VASP 6.6.1 calculations with rev-vdW-DF2 provided the lattice parameter a and density of states near the Fermi level of the 9 crystals of space group I4/mmm that contain silicon in the table. The mean atomic mass is determined by the formula and requires no calculation.

| crystal | a (Å) | mean atomic mass (u) | DOS within 0.2 eV of the Fermi level (states/eV per atom) |
|---|---|---|---|
| CaSi2 | 4.1447 | 32.1 | 0.41 |
| LaCu2Si2 | 4.1421 | 64.4 | 0.28 |
| LaNi2Si2 | 4.1036 | 62.5 | 0.80 |
| CaCu2Si2 | 4.0455 | 44.7 | 0.31 |
| Pt2Si | 3.9531 | 139.4 | 0.25 |
| LuCu2Si2 | 3.8955 | 71.6 | 0.20 |
| TaNiSi2 | 3.6582 | 74.0 | 0.77 |
| HfSi2 | 3.2657 | 78.2 | 0.69 |
| WSi2 | 3.2246 | 80.0 | 0.09 |

The lattice parameter a is largest for CaSi2, at 4.1447 Å, and smallest for WSi2, at 3.2246 Å. In general, the mean atomic mass is lower where the lattice parameter a is larger. Contrary to this tendency, the mean atomic mass of LaCu2Si2 (64.4 u) is higher than that of CaCu2Si2 (44.7 u), even though the lattice parameter a of LaCu2Si2 (4.1421 Å) is larger than that of CaCu2Si2 (4.0455 Å).